### Crystals with the cubic perovskite structure that contain fluorine: lattice parameter a and minimum direct gap

This table covers 7 crystals with the cubic perovskite structure that contain fluorine. Their lattice parameter a and minimum direct gap were calculated with rSCAN using GPAW.

```
crystal   a (Å)  minimum direct gap (eV)
RbMgF3   4.0490                      8.5
RbCaF3   4.4389                      7.5
KMgF3    3.9712                      8.6
CsCdF3   4.4628                      5.4
KZnF3    4.0362                      6.6
RbZnF3   4.0938                      6.3
RbCdF3   4.4014                      5.6
```

KMgF3 shows the largest minimum direct gap in the table (8.6 eV), while CsCdF3 shows the smallest (5.4 eV). The minimum direct gap and the lattice parameter a mostly move in opposite directions in this table. RbCaF3 runs against this tendency: its minimum direct gap of 7.5 eV is larger than that of RbZnF3 (6.3 eV), yet its lattice parameter a, 4.4389 Å, is larger than the 4.0938 Å of RbZnF3.